Table of layer spacing, mean nearest-neighbour distance and energy above the bulk for sheets that contain selenium

For 12 sheets that contain selenium, the table gives the layer spacing, mean nearest-neighbour distance and energy above the bulk calculated with CHGNet 0.3.0+D3(BJ) in the chgnet package.

```
crystal        form  layer spacing (Å)  mean nearest-neighbour distance (Å)  energy above the bulk (J/m²)
Hg3AsSe4I  2 layers               5.13                                2.587                         0.370
GeSeS      4 layers               5.91                                2.468                         0.421
SiSeS      2 layers               5.97                                2.352                         0.405
SnSe2      2 layers               6.00                                2.726                         0.404
HfSe2      5 layers               6.11                                2.660                         0.460
MoSe2      2 layers               6.35                                2.533                         0.545
WSe2       4 layers               6.44                                2.540                         0.539
WTeSe      2 layers               6.70                                2.616                         0.635
Al2SeS     3 layers               7.84                                2.378                         0.600
Ga2TeSe    2 layers               8.20                                2.511                         0.418
InSe       3 layers               8.40                                2.668                         0.379
YGaSe3     2 layers               9.78                                2.544                         0.315
```

- Across the table, knowing the mean nearest-neighbour distance of a crystal says little about its layer spacing.
- The mean nearest-neighbour distance of HfSe2 is 2.660 Å, close to the 2.668 Å of InSe, yet the layer spacing is 6.11 Å against 8.40 Å.
- Layer spacing ranges from 5.13 Å for Hg3AsSe4I to 9.78 Å for YGaSe3.